## Table of density of states near the Fermi level and work function for films with (0001) faces

For each of 8 films with (0001) faces the table gives density of states near the Fermi level and work function from LDA calculations run in VASP. All crystal structures had been relaxed with PBEsol before these calculations.

```
crystal       crystal structure                    film  DOS within 0.2 eV of the Fermi level (states/eV per atom)  work function (eV)
Ag(0001)                    hcp                  14.1 Å                                                      0.291                4.92
Al3Cu2(0001)              P-3m1                  20.0 Å                                                      0.303                4.44
ReW4(0001)                 R-3m                  13.6 Å                                                      0.558                4.27
Zr3CN(0001)                 R-3                  21.1 Å                                                      0.702                4.84
IrRu(0001)                    –  9 Å, Ir at the surface                                                      0.915                5.77
Ti2O3(0001)                R-3c                   9.3 Å                                                      1.012                3.41
Zr(0001)                 P6/mmm                  14.5 Å                                                      1.127                3.71
Rh(0001)                    hcp                  19.5 Å                                                      1.732                5.63
```

The work function ranges from 3.41 eV for Ti2O3(0001) to 5.77 eV for IrRu(0001). No consistent trend links density of states near the Fermi level and work function in these data.